Bulk modulus, Poisson's ratio, Debye temperature and density for a set of crystals that contain calcium

Calculations with PET-OMAD-S in UPET gave the bulk modulus, Poisson's ratio, Debye temperature and density of the 6 crystals that contain calcium in this table.

| crystal | structure | bulk modulus (GPa) | Poisson's ratio | elastic Debye temperature (K) | density (g/cm³) |
|---|---|---|---|---|---|
| CaMgTe2 | P3m1 | 27 | 0.4149 | 118 | 3.5 |
| CaPd2 | cubic Laves | 104 | 0.3300 | 290 | 7.6 |
| CaPb3Se4 | Pm-3m | 48 | 0.2873 | 198 | 7.3 |
| CaB6 | Pm-3m | 142 | 0.2793 | 837 | 2.5 |
| BaCa3S4 | Pm-3m | 55 | 0.2435 | 369 | 3.2 |
| CaH2 | Pnma | 48 | 0.2274 | 579 | 2.0 |

CaB6 has the highest bulk modulus in the table, 142 GPa. CaMgTe2 has the lowest bulk modulus, 27 GPa. Crystals with a higher bulk modulus mostly have a higher Debye temperature. CaPd2 breaks this tendency: its bulk modulus is higher than that of CaH2 (104 GPa against 48 GPa), yet its Debye temperature is lower (290 K against 579 K).